**Volume per atom and formation energy of crystals that contain arsenic**

Calculated values of the volume per atom and formation energy for 11 crystals that contain arsenic are collected in the table. The calculations used r2SCAN in the unnamed plane-wave code.

```
crystal      structure  volume per atom (Å³)  formation energy (eV/atom)
AlIn5As3N3        P3m1                  20.6                       -0.08
Al2GaTlBAs5        R3m                  22.4                       -0.16
MoAs         NiAs type                  16.2                       -0.24
NiAsP           Pca2_1                  14.6                       -0.33
Ga5Sb2As3         Imm2                  25.1                       -0.34
GaInAsP         Pmc2_1                  24.2                       -0.42
AlIn3As4         P-43m                  26.9                       -0.44
Al4AsPS3         P-6m2                  19.4                       -0.56
K2NaAlAs2         Ibam                  27.1                       -0.73
Ca3Ag3SbAs2      P-62m                  22.4                       -0.88
KNaTaAsO6        F-43m                  11.1                       -2.18
```

No clear connection between volume per atom and formation energy appears among the crystals listed. At the top of the range of formation energy is AlIn5As3N3 with -0.08 eV/atom. At the bottom is KNaTaAsO6 with -2.18 eV/atom.